The table below lists the electron affinity, minimum direct gap and ionisation energy of 9 films with (110) faces, all calculated with r2SCAN+D4 in VASP 6.6.1. Before any of these values were calculated, the structures were relaxed using PBE.

| crystal | crystal structure | film | electron affinity (eV) | minimum direct gap (eV) | ionisation energy (eV) |
|---|---|---|---|---|---|
| CdO(110) | zinc blende | 9.1 Å | 5.09 | 0.777 | 5.9 |
| CsAu(110) | CsCl type | 15.5 Å | 2.28 | 1.729 | 3.9 |
| CdSe(110) | zinc blende | 11.0 Å | 4.39 | 1.589 | 6.0 |
| MgO(110) | zinc blende | 6.5 Å | 2.42 | 3.651 | 5.8 |
| CsTlI2(110) | – | 11 Å, Tl at the surface | 2.89 | 3.179 | 6.0 |
| Al2AsP(110) | – | 8 Å, As at the surface | 4.23 | 1.986 | 5.8 |
| AlB2P3(110) | Cmc2_1 | 15.5 Å | 4.05 | 1.689 | 5.2 |
| CsI(110) | – | 11 Å, Cs at the surface | 1.28 | 4.121 | 5.4 |
| KI(110) | CsCl type | 9.2 Å | 1.54 | 3.687 | 5.2 |

The electron affinity and the minimum direct gap pull in opposite directions for most of these crystals, a larger electron affinity generally coming with a smaller minimum direct gap. The trend is not without exceptions. The electron affinity of CsTlI2(110) is larger than that of CsAu(110), 2.89 eV compared with 2.28 eV, but the minimum direct gap of CsTlI2(110) is larger: 3.179 eV against 1.729 eV. Those 3 crystals that contain iodine come out at 3.662 eV for the mean minimum direct gap, and the remaining crystals at 1.903 eV. No crystal in the table has a minimum direct gap above that of CsI(110), which comes to 4.121 eV, and none falls below that of CdO(110), at 0.777 eV.